We calculated the mean nearest-neighbour distance, formation energy and density of 11 crystals that contain phosphorus with r2SCAN+D4 in the unnamed code. The table collects the results. Mean atomic masses are obtained from the formulas alone and are not results of the calculations.

\begin{tabular}{lrrrrr}
\hline
crystal & structure & mean nearest-neighbour distance (Å) & formation energy (eV/atom) & density (g/cm³) & mean atomic mass (u) \\
\hline
AlSb2AsP2 & P3m1 & 2.499 & -0.041 & 3.899 & 67.90 \\
In3P2N & P3m1 & 2.355 & -0.125 & 5.296 & 70.07 \\
Al5Ga3As4P4 & Cm & 2.357 & -0.343 & 3.638 & 47.98 \\
In3AsP2 & I-4m2 & 2.569 & -0.367 & 5.050 & 80.22 \\
Ga2In5P7 & R3m & 2.467 & -0.378 & 4.611 & 66.45 \\
GaIn2P3 & P3m1 & 2.448 & -0.382 & 4.588 & 65.38 \\
Ga5AsP3N & Imm2 & 2.262 & -0.398 & 4.784 & 53.05 \\
BP & zinc blende & 1.957 & -0.505 & 3.004 & 20.89 \\
GaAlP2 & I-42d & 2.358 & -0.627 & 3.259 & 39.66 \\
GaAlP2 & Pmn2\_1 & 2.357 & -0.627 & 3.259 & 39.66 \\
Al6AsPN4 & P3m1 & 1.981 & -0.985 & 3.341 & 26.98 \\
\hline
\end{tabular}

Among these crystals, AlSb2AsP2 has the highest formation energy, at -0.041 eV/atom, and Al6AsPN4 the lowest formation energy, at -0.985 eV/atom. As a tendency, a higher mean atomic mass is found together with a higher formation energy. AlSb2AsP2 runs against this tendency: its formation energy is higher than that of In3AsP2 (-0.041 eV/atom vs. -0.367 eV/atom), but its mean atomic mass is lower (67.90 u vs. 80.22 u).